Each row of the table is one of 9 point defects in crystals that contain zinc. The columns hold maximum gap near the Fermi level and maximum atomic spin moment, and these were computed in CP2K with PBE.

```
crystal    crystal structure                                                                defect  max. gap near the Fermi level (eV)  max. spin moment of an atom (μB)
MnZn4Te5                  Cm                                      O interstitial, cell of 31 atoms                               0.404                               4.9
ZnCdTe2                 P3m1                        25% Mn, +2% biaxial strain in the (0001) plane                               0.589                               4.7
MgZn3O4                P-4m2                                            Ni-doped, cell of 32 atoms                               0.406                               1.6
Mg3ZnO4                 C2/m                                                               12.5% N                               2.086                               0.7
Zn2PI                      –                                      S-doped, sheet, cell of 36 atoms                               0.678                               0.6
MgZn2CdO4                 Pm                                            Au-doped, cell of 32 atoms                               0.464                               0.3
MgZnO2                  P3m1  Ag-doped, +0.8% biaxial strain in the (0001) plane, cell of 36 atoms                               1.162                               0.2
ZnWO4                   P2/c                                             V-doped, cell of 24 atoms                               2.366                               0.2
ZnRh2O4               spinel                                          Rh vacancy, cell of 55 atoms                               0.381                               0.1
```

Of all the crystals here, V-doped ZnWO4 has the largest maximum gap near the Fermi level, with 2.366 eV. The smallest maximum gap near the Fermi level is found for the Rh vacancy in ZnRh2O4, with 0.381 eV. Knowing the maximum atomic spin moment of a crystal here tells us little about its maximum gap near the Fermi level. The two are not clearly related.